Young's modulus and Poisson's ratio of crystals of space group P-3m1 that contain nitrogen, calculated values

For this sheet I ran PET-OMAD-S calculations in UPET on 7 crystals of space group P-3m1 that contain nitrogen. The table gives the resulting Young's modulus and Poisson's ratio.

| crystal | Young's modulus (GPa) | Poisson's ratio |
|---|---|---|
| HfTiTaN3 | 351 | 0.2888 |
| YGa5N6 | 280 | 0.2641 |
| HfMo3N4 | 458 | 0.2605 |
| Zr3CN2 | 358 | 0.2400 |
| ScInN2 | 292 | 0.2398 |
| Hf3CN2 | 406 | 0.2311 |
| Sc5InN6 | 327 | 0.2223 |

Sorting the crystals by Young's modulus does not bring their Poisson's ratio into any recognisable order. The Poisson's ratio is highest for HfTiTaN3, with 0.2888, and lowest for Sc5InN6, with 0.2223.